## Calculated electron affinity, ionisation energy and minimum direct gap for sheets that contain selenium

This table contains calculated values of electron affinity, ionisation energy and minimum direct gap for 11 sheets that contain selenium. The calculations used LDA and were carried out in GPAW 26.7.0. Structural relaxation was performed separately, with PBE+D3(BJ).

| crystal | form | electron affinity (eV) | ionisation energy (eV) | minimum direct gap (eV) |
|---|---|---|---|---|
| Pt3Se4S2 | 2 layers | 4.934 | 5.239 | 0.386 |
| Hf3Se2S4 | 2 layers | 5.497 | 6.019 | 0.674 |
| SnSe2 | 5 layers | 5.636 | 6.032 | 0.706 |
| InSbTe2Se | 2 layers | 5.003 | 5.262 | 0.724 |
| GaInSeS | turned 180°, Se over Ga | 4.923 | 5.883 | 0.975 |
| Zr2HfSe6 | 2 layers | 5.465 | 5.688 | 1.063 |
| WMoSe4 | 4 layers | 4.303 | 5.144 | 1.138 |
| InSe | 4 layers | 4.546 | 5.651 | 1.175 |
| HfSe2 | turned 180°, Se over Se | 5.422 | 5.628 | 1.219 |
| P2Se3 | 2 layers | 3.623 | 5.218 | 1.736 |
| ZnSe | 2 layers | 4.154 | 5.964 | 1.810 |

Minimum direct gap ranges from 0.386 eV for Pt3Se4S2 to 1.810 eV for ZnSe. In general, where the minimum direct gap is larger, the electron affinity is smaller.

The tendency does not hold for Zr2HfSe6 compared with Pt3Se4S2. Although the minimum direct gap of Zr2HfSe6 is larger (1.063 eV against 0.386 eV), its electron affinity, 5.465 eV, is larger than the 4.934 eV of Pt3Se4S2. Splitting the table into the 3 crystals that contain sulfur and the remainder gives mean minimum direct gaps of 0.678 eV and 1.196 eV, respectively.